Calculated band gap and volume per atom for crystals of space group R3

CP2K 2026.2 was used with PBE to calculate band gap and volume per atom. The calculations cover 15 crystals of space group R3. The table below gives the results. The chemical formula alone gives the mean atomic mass. It is listed for reference, not as a calculated result.

```
crystal     mean atomic mass (u)  band gap (eV)  volume per atom (Å³)
Li2NbAsO6                   27.8           2.65                  10.8
Al3Ga3WO12                  35.0           3.03                   9.9
Ti2ZnCdO6                   37.0           3.07                  11.5
Mg2HfTiO6                   37.1           3.77                  11.2
LiTaNbHO6                   37.8           2.94                   9.9
Li2NbOsO6                   39.3           0.00                  10.6
TiAl2BiO6                   40.7           0.00                  10.7
CdCuSn2O6                   50.9           0.00                  12.8
AlGa7As6N2                  62.0           0.00                  18.9
Al3GaSe6                    62.4           0.30                  21.5
Lu3GaO6                     69.1           3.64                  12.9
GaInBi2O6                   69.8           1.61                  14.5
Ge7Sn                       78.4           0.00                  23.4
LuAlGa2Se6                  81.5           0.17                  23.7
Pd4Te7S                    112.6           0.00                  24.8
```

As a rule, the volume per atom is larger in crystals whose mean atomic mass is higher. Compare LiTaNbHO6 with Li2NbAsO6. The mean atomic mass is 37.8 u for LiTaNbHO6 and 27.8 u for Li2NbAsO6, so it is higher for LiTaNbHO6. The volume per atom is 9.9 Å³ for LiTaNbHO6 and 10.8 Å³ for Li2NbAsO6, which is smaller for LiTaNbHO6. The 10 crystals that contain oxygen have a mean volume per atom of 11.5 Å³. The other crystals have a mean volume per atom of 22.5 Å³.

These calculations do not show whether all of the crystals can be made. Some of them exist only on paper.